This table contains 16 crystals that contain scandium together with their refractive index and band gap, each calculated with PBEsol as implemented in VASP.

```
crystal	long-wavelength refractive index	band gap (eV)
Sc2Si2O7 (C2/m)	1.896	4.4
ScOF (R-3m)	1.994	4.4
Sc2O3 (R-3)	2.142	4.1
ScAl3N4 (P-43m)	2.328	3.2
ScGa2BiO6 (R3)	2.364	3.0
ScAlN2 (P-4m2)	2.444	2.1
ScTaPb2O6 (Amm2)	2.500	2.7
ScAgO2 (I4_1/amd)	2.579	0.2
ScN (zinc blende)	2.598	2.3
KScTi2O6 (I-42m)	2.604	2.0
ScBN2 (Pmc2_1)	2.726	1.2
Sc2CuAgS4 (I-42m)	2.787	1.4
ScAlGa2N4 (P2/m)	2.812	1.3
ScP (zinc blende)	2.907	1.5
Sc2GaInN4 (P2/m)	3.025	1.5
ScInN2 (Pmmn)	3.047	1.7
```

Among the listed crystals, the refractive index is highest for ScInN2 (3.047) and lowest for Sc2Si2O7 (1.896). Crystals with a higher refractive index tend to have a smaller band gap, although not without exception. ScInN2 and ScAgO2 do not follow this trend. ScInN2 has the higher refractive index (3.047 against 2.579), but its band gap is larger (1.7 eV against 0.2 eV). Likewise, the refractive index of Sc2GaInN4 (3.025) is higher than that of ScBN2 (2.726), while the band gap of Sc2GaInN4 (1.5 eV) is larger than that of ScBN2 (1.2 eV). ScAgO2 and ScN have nearly the same refractive index (2.579 and 2.598) but clearly different values of band gap (0.2 eV and 2.3 eV).